# Calculated surface energy and work function of films that contain palladium

I used SIESTA with PBE to calculate the surface energy and work function of 18 films that contain palladium. The table collects the results.

```
crystal,crystal structure,film,surface energy (J/m²),work function (eV)
PdPt(100),C2/m,13.7 Å,1.65,5.5
NiPd2IrGe2(001),P-4m2,12.9 Å,1.19,4.5
AgAu2Pd(11-20),P-6m2,5.8 Å,1.29,4.5
PdF4(110),I4_1md,9.3 Å,0.84,8.5
GaPd2(010),Pnma,8.2 Å,1.40,4.4
PdTeSe(11-20),P3m1,9.9 Å,0.60,4.6
PdBi2(001),C2/m,22.4 Å,0.48,4.0
NiPd(10-10),P-3m1,7.0 Å,1.55,5.0
SrZnPdSi2(100),I-4m2,8.5 Å,1.14,3.4
Fe2CoPd(110),P4/mmm,5.8 Å,2.21,4.4
Mg2PdPt(010),C2/m,6.0 Å,1.18,3.4
Cu3Pd2(10-11),R-3m,7.0 Å,1.75,4.7
PdPt3(111),Cu3Au type,9.1 Å,1.64,5.5
PdF2(001),rutile,5.2 Å,0.58,5.7
Pd2PbAs2(100),P4/nmm,6.6 Å,0.66,4.2
Mg4ZnPd(100),C2/m,5.1 Å,0.87,2.8
PdSb(10-10),NiAs type,3.6 Å,0.70,4.9
NiPdSi2(010),Pmc2_1,11.9 Å,1.75,4.2
```

In these data the work function shows no clear dependence on the surface energy.